Volume per atom, longitudinal speed of sound, Debye temperature and Poisson's ratio computed for crystals of space group P3m1

Listed below are the volume per atom, longitudinal speed of sound, Debye temperature and Poisson's ratio of 10 crystals of space group P3m1. All values were calculated with SevenNet-0+D3(BJ) using SevenNet 0.13.0.

```
crystal       volume per atom (Å³)  longitudinal speed of sound (km/s)  elastic Debye temperature (K)  Poisson's ratio
GaAlN2                       10.94                               8.327                            687            0.281
AlGa2InSbAs3                 25.55                               3.931                            216            0.348
AlGa3In2Sb6                  30.84                               3.445                            172            0.359
MgZnCd2S4                    22.98                               4.613                            253            0.362
Zn4TeSeS2                    22.39                               4.306                            236            0.366
MgZnCd2Se4                   26.47                               3.677                            181            0.383
RbK2Nb3O9                    13.52                               5.743                            350            0.385
Rb2KNb3O9                    13.71                               5.411                            325            0.389
MgHgTe2                      34.09                               2.970                            127            0.398
CdHgTeS                      30.24                               2.779                             96            0.444
```

Crystals with a higher Debye temperature tend to have a smaller volume per atom. An exception is AlGa3In2Sb6: its Debye temperature is higher than that of CdHgTeS (172 K against 96 K), yet its volume per atom is larger (30.84 Å³ against 30.24 Å³). Among the crystals listed, the volume per atom is largest for MgHgTe2 at 34.09 Å³ and smallest for GaAlN2 at 10.94 Å³. Some of these crystals are hypothetical, and calculations of this kind do not show whether all of them can be made.